The table below covers 18 crystals of four elements. The density and volume per atom in it were calculated with SevenNet-l3i5+D3(BJ), using SevenNet. Keep in mind that the mean atomic mass comes from the formula, not from the calculations.

```
crystal      structure  density (g/cm³)  volume per atom (Å³)  mean atomic mass (u)
CsNaTa2O6       P4/mmm             7.74                 13.18                    61
ZrTiPb2O6         Amm2             7.71                 13.98                    65
Bi4Te2SeS3          Pm             7.33                 28.70                   127
Ba2TiSnO6       P4/mmm             6.55                 13.63                    54
LuScAl2O6        I-42m             6.43                  9.56                    37
ScAlIn2O6           R3             5.80                 11.38                    40
MgZnHgTe3         Imm2             5.79                 32.15                   112
MgCd2HgTe4          Cm             5.78                 34.50                   120
BaSrZr2O6         Amm2             5.62                 14.87                    50
Mg3Hg2Te3S2         Cm             5.14                 29.75                    92
K2BaSnO4          C2/m             4.76                 17.35                    50
Cs2NbCuSe4        Fddd             4.73                 32.41                    92
RbHf2AlS6       P4/mmm             4.42                 24.88                    66
CuSbCl2F2       Pmn2_1             4.41                 18.44                    49
Mg2TiSnO6         Pmm2             3.91                 13.23                    31
Al2SiGeO7           Cm             3.82                 10.54                    24
K2CdI2F2        P4/mmm             3.80                 30.15                    69
Li2NbOF5          P3_1             3.64                 11.05                    24
```

- For volume per atom, the two ends are MgCd2HgTe4 at 34.50 Å³ and LuScAl2O6 at 9.56 Å³.
- There's a tendency here. Where the volume per atom is larger, the mean atomic mass is usually higher as well.
- If you compare CuSbCl2F2 with CsNaTa2O6, it goes against the trend. CuSbCl2F2 has the larger volume per atom (18.44 Å³ against 13.18 Å³), and still its mean atomic mass (49 u) is lower than that of CsNaTa2O6 (61 u).
- Likewise for Cs2NbCuSe4 and Bi4Te2SeS3: Cs2NbCuSe4 comes with the larger volume per atom (32.41 Å³ versus 28.70 Å³), and still the mean atomic mass of Cs2NbCuSe4 is lower than that of Bi4Te2SeS3, 92 u as opposed to 127 u.